**Table of density of states near the Fermi level and work function: films that contain niobium**

This entry records density of states near the Fermi level and work function for 10 films that contain niobium. None of the values are measured: each comes from a PBEsol calculation in VASP.

```
crystal         crystal structure                     film  DOS within 0.2 eV of the Fermi level (states/eV per atom)  work function (eV)
ZrNb(001)                  P2_1/m                   17.0 Å                                                      1.353               3.435
NbCd3(111)             Cu3Au type                   12.2 Å                                                      1.052               4.168
Ti2NbWO8(001)                Immm                    6.8 Å                                                      0.917               4.709
Y2Nb2NiPd(110)                  –   9 Å, Ni at the surface                                                      0.916               3.247
TaNb3C2(100)                    –  11 Å, Ta at the surface                                                      0.823               3.749
NbPt2(001)                   Immm                   16.9 Å                                                      0.775               5.335
Nb3VN4(11-20)               P-6m2                    5.8 Å                                                      0.719               3.916
Nb5Se2S2(001)                C2/m                   20.8 Å                                                      0.581               3.567
Nb2CN(110)                 P4/mmm                    6.6 Å                                                      0.541               3.478
NbAs2(110)                 I4/mmm                    9.6 Å                                                      0.402               4.314
```

Work function and density of states near the Fermi level do not appear to be connected in any clear way across these crystals.